The table below lists density of states near the Fermi level and Fermi velocity for 6 crystals that contain silicon. All values are calculated, using PBE in FLEUR. The structures were relaxed first, with LDA. These calculations used them as they were.

| crystal | DOS within 0.2 eV of the Fermi level (states/eV per atom) | mean Fermi velocity (×10⁵ m/s) |
|---|---|---|
| TiSi2 (fluorite) | 1.06 | 3.54 |
| RuSi2 (fluorite) | 0.73 | 5.71 |
| TaSi (Cmmm) | 0.40 | 8.46 |
| Co2RuSi (Heusler) | 1.22 | 2.40 |
| ZrHfSi2 (Pmmm) | 0.42 | 4.47 |
| ZrTaSiN (R3m) | 0.40 | 4.24 |

Density of states near the Fermi level and Fermi velocity tend to go opposite ways. Where the density of states near the Fermi level is higher, the Fermi velocity is usually lower. The trend breaks for RuSi2 and ZrTaSiN. Their densities of states near the Fermi level are 0.73 states/eV per atom and 0.40 states/eV per atom, their Fermi velocities 5.71 ×10⁵ m/s and 4.24 ×10⁵ m/s. So RuSi2 has the higher density of states near the Fermi level but a higher Fermi velocity.